Crystals that contain tin and their minimum optical phonon frequency, mean nearest-neighbour distance and maximum zone-centre phonon frequency without LO shift

This table covers 11 crystals that contain tin. For each, it gives the minimum optical phonon frequency, mean nearest-neighbour distance and maximum zone-centre phonon frequency without LO shift. We calculated them with PET-OMat-S in UPET 0.3.1.

| crystal | min. optical phonon at Γ (cm⁻¹) | mean nearest-neighbour distance (Å) | max. phonon at Γ, no LO shift (cm⁻¹) |
|---|---|---|---|
| Ti2SiSn (Pmmm) | 35 | 2.75 | 311.39 |
| AuSn2 (fluorite) | 92 | 2.94 | 93.72 |
| Si3Sn2C3 (R3m) | -298 | 2.07 | 812.04 |
| Si3Ge6SnPb2 (P31m) | 42 | 2.55 | 328.52 |
| SiSn3 (P3m1) | 37 | 2.70 | 309.75 |
| CuAg2Sn (Pmmn) | 17 | 2.87 | 154.70 |
| NbMnSn2 (P2_1) | 59 | 2.76 | 218.69 |
| Sn5Te4Se (C2/m) | -35 | 3.13 | 115.76 |
| Hf5SnN8 (F-43m) | 65 | 2.13 | 771.14 |
| Sn4PbS5 (I4/mmm) | -57 | 2.89 | 215.72 |
| Zn4Ni5Sn (P4/mmm) | 58 | 2.53 | 231.82 |

Of all crystals here, AuSn2 has the highest minimum optical phonon frequency, with 92 cm⁻¹. At the other end is Si3Sn2C3, with -298 cm⁻¹. The maximum zone-centre phonon frequency without LO shift and the minimum optical phonon frequency show no clear relation in this table. In the table, a negative frequency stands for an imaginary one. An imaginary frequency means the structure is not stable in this form.